**Surface energy, density of states near the Fermi level and mean nearest-neighbour distance calculated for films with (001) faces that contain sulfur**

For 9 films with (001) faces that contain sulfur we calculated the surface energy, density of states near the Fermi level and mean nearest-neighbour distance with PBEsol, using the unnamed plane-wave code. The results are collected in the table below.

```
crystal       crystal structure    film  surface energy (J/m²)  DOS within 0.2 eV of the Fermi level (states/eV per atom)  mean nearest-neighbour distance (Å)
Sn4S5(001)                 I4/m   5.5 Å                    0.2                                                       0.41                               2.5813
TiCr2S4(001)               C2/m  15.8 Å                    0.4                                                       0.64                               2.3256
TaTeS(001)                I-4m2   5.2 Å                    0.5                                                       0.47                               2.5114
GaMo4S8(001)              F-43m  14.5 Å                    0.5                                                       0.52                               2.3087
CoS2(001)                  Pa-3   8.1 Å                    0.5                                                       0.48                               2.1758
NiSbS(001)                P2_13  11.7 Å                    0.6                                                       0.44                               2.3520
LuS(001)              rock salt  13.3 Å                    0.7                                                       0.38                               2.6020
CuAsS(001)                 Pnma   8.0 Å                    1.1                                                       0.53                               2.1976
Pd4S(001)               P-42_1c   8.3 Å                    1.6                                                       0.61                               2.2816
```

Broadly speaking, the density of states near the Fermi level and the mean nearest-neighbour distance move in opposite directions: where the former is higher, the latter is usually smaller. TiCr2S4(001) and CoS2(001) depart from this pattern: with 0.64 states/eV per atom against 0.48 states/eV per atom, TiCr2S4(001) has the higher density of states near the Fermi level, yet its mean nearest-neighbour distance of 2.3256 Å is larger than the 2.1758 Å found for CoS2(001). LuS(001) shows the largest mean nearest-neighbour distance (2.6020 Å) and CoS2(001) the smallest (2.1758 Å).